Films with (110) faces: work function and density of states near the Fermi level

The values in the table are not measured but calculated: work function and density of states near the Fermi level for 9 films with (110) faces, obtained with AM05 in Quantum ESPRESSO 7.5. A relaxation with PBEsol preceded these calculations and provided the crystal structures.

```
crystal          crystal structure                     film  work function (eV)  DOS within 0.2 eV of the Fermi level (states/eV per atom)
Ba2Ca5(110)                      –  14 Å, Ba at the surface                 2.2                                                        1.5
FeNi2SiGe2(110)                  –   8 Å, Fe at the surface                 4.5                                                        0.6
IrRuSiGe(110)                 P4mm                    6.2 Å                 4.9                                                        0.6
Sr2Ca5(110)                      –  14 Å, Sr at the surface                 2.5                                                        1.4
Hf2CN(110)                  P4/mmm                    9.1 Å                 2.9                                                        0.2
BeCo2Si(110)               Heusler                    7.5 Å                 5.1                                                        0.6
Ca(110)                          –  14 Å, Ca at the surface                 2.7                                                        1.4
NiSiGe(110)                      –   8 Å, Si at the surface                 4.6                                                        0.3
Ca5Mg2(110)                      –  14 Å, Mg at the surface                 3.3                                                        1.1
```

Looking down the density of states near the Fermi level column, the largest value belongs to Ba2Ca5(110) (1.5 states/eV per atom) and the smallest to Hf2CN(110) (0.2 states/eV per atom). On the whole, the density of states near the Fermi level decreases as the work function increases. A case that runs against it is IrRuSiGe(110), whose work function of 4.9 eV exceeds the 2.9 eV of Hf2CN(110), while its density of states near the Fermi level of 0.6 states/eV per atom is higher than the value for Hf2CN(110), 0.2 states/eV per atom. Of the crystals in the table, 4 contain calcium. Their mean density of states near the Fermi level is 1.4 states/eV per atom, compared with 0.5 states/eV per atom for all the others.